### Results for crystals that contain oxygen: volume per atom, density and bulk modulus

This table gives the volume per atom, density and bulk modulus of 9 crystals that contain oxygen. All values were calculated with optB88-vdW using SIESTA.

| crystal | structure | volume per atom (Å³) | density (g/cm³) | bulk modulus (GPa) |
|---|---|---|---|---|
| SnPb3O | Pm-3m | 27.0 | 9.32 | 53.06 |
| ZnCdO2 | P4/mmm | 11.8 | 7.36 | 155.67 |
| SnO2 | Pbcn | 12.6 | 6.61 | 152.90 |
| CdO | P4_2/mnm | 17.5 | 6.10 | 83.94 |
| Cu2O | Pn-3m | 13.3 | 5.97 | 113.83 |
| AlIO | Pmmn | 20.0 | 4.70 | 46.72 |
| Sc2AsPO8 | I-4m2 | 11.3 | 3.97 | 157.25 |
| Si2CO6 | C2 | 10.2 | 2.98 | 93.76 |
| AlClO | Pmmn | 15.1 | 2.87 | 53.27 |

The bulk modulus ranges from 46.72 GPa for AlIO to 157.25 GPa for Sc2AsPO8. There is a general tendency for the bulk modulus to be lower when the volume per atom is larger. The tendency does not hold for ZnCdO2 and Si2CO6. The volume per atom of ZnCdO2 is larger (11.8 Å³, against 10.2 Å³ for Si2CO6). Its bulk modulus is higher (155.67 GPa, against 93.76 GPa).